### Calculated values: change in volume per atom and distance to the site's neighbours of nitrogen-doped crystals

We calculated the change in volume per atom and distance to the site's neighbours of 9 nitrogen-doped crystals with SevenNet-l3i5 in SevenNet. The table collects the results.

```json
[
  {"crystal": "InBO3", "crystal structure": "R-3c", "defect": "N-doped, cell of 40 atoms", "change in volume (%)": 0.29, "mean distance to neighbours (Å)": 1.46},
  {"crystal": "HfSnO4", "crystal structure": "Cmmm", "defect": "N-doped, cell of 24 atoms", "change in volume (%)": 0.91, "mean distance to neighbours (Å)": 2.12},
  {"crystal": "La2O3", "crystal structure": "P-3m1", "defect": "N-doped, +1% biaxial strain in the (0001) plane, cell of 30 atoms", "change in volume (%)": 0.72, "mean distance to neighbours (Å)": 2.77},
  {"crystal": "La3YO6", "crystal structure": "P3m1", "defect": "N-doped, cell of 30 atoms", "change in volume (%)": 0.94, "mean distance to neighbours (Å)": 2.41},
  {"crystal": "FeCo3S8", "crystal structure": "R-3", "defect": "N-doped, cell of 24 atoms", "change in volume (%)": -2.28, "mean distance to neighbours (Å)": 2.15},
  {"crystal": "CdSnO3", "crystal structure": "R-3", "defect": "N-doped, cell of 40 atoms", "change in volume (%)": 0.42, "mean distance to neighbours (Å)": 2.15},
  {"crystal": "MgZnO2", "crystal structure": "R-3m", "defect": "N-doped, +2.4% biaxial strain in the (0001) plane, cell of 28 atoms", "change in volume (%)": -0.01, "mean distance to neighbours (Å)": 2.13},
  {"crystal": "WMoO6", "crystal structure": "P4/n", "defect": "N-doped, cell of 32 atoms", "change in volume (%)": 1.82, "mean distance to neighbours (Å)": 1.72},
  {"crystal": "GaInCdO4", "crystal structure": "Imma", "defect": "N-doped, cell of 28 atoms", "change in volume (%)": 0.55, "mean distance to neighbours (Å)": 2.12}
]
```

In this set, the change in volume per atom does not follow the distance to the site's neighbours in any clear way.